This table lists 8 crystals of space group Pnnm together with their density, band gap and lattice parameter c, each computed with r2SCAN+D3(BJ)-ATM as implemented in the unnamed code.

| crystal | density (g/cm³) | band gap (eV) | c (Å) |
|---|---|---|---|
| La4S3N2 | 5.35 | 1.4 | 4.0865 |
| InS | 5.08 | 1.6 | 3.9547 |
| MgCl2 | 2.47 | 5.9 | 3.6875 |
| CaCl2 | 2.23 | 6.1 | 4.1315 |
| GaTeCl | 4.43 | 2.6 | 4.0957 |
| La4Se3N2 | 5.87 | 1.3 | 4.1176 |
| La4N2O3 | 6.71 | 2.1 | 3.7039 |
| Cs2O | 4.86 | 1.4 | 4.2891 |

A larger band gap is, for the most part, accompanied by a lower density. Comparing La4N2O3 with Cs2O illustrates a departure from the trend. With a band gap of 2.1 eV against 1.4 eV, La4N2O3 might be expected to follow the pattern, yet its density of 6.71 g/cm³ is higher than the 4.86 g/cm³ found for Cs2O. Among the 3 crystals that contain chlorine, the mean band gap is 4.9 eV. The remaining crystals have a mean of 1.6 eV.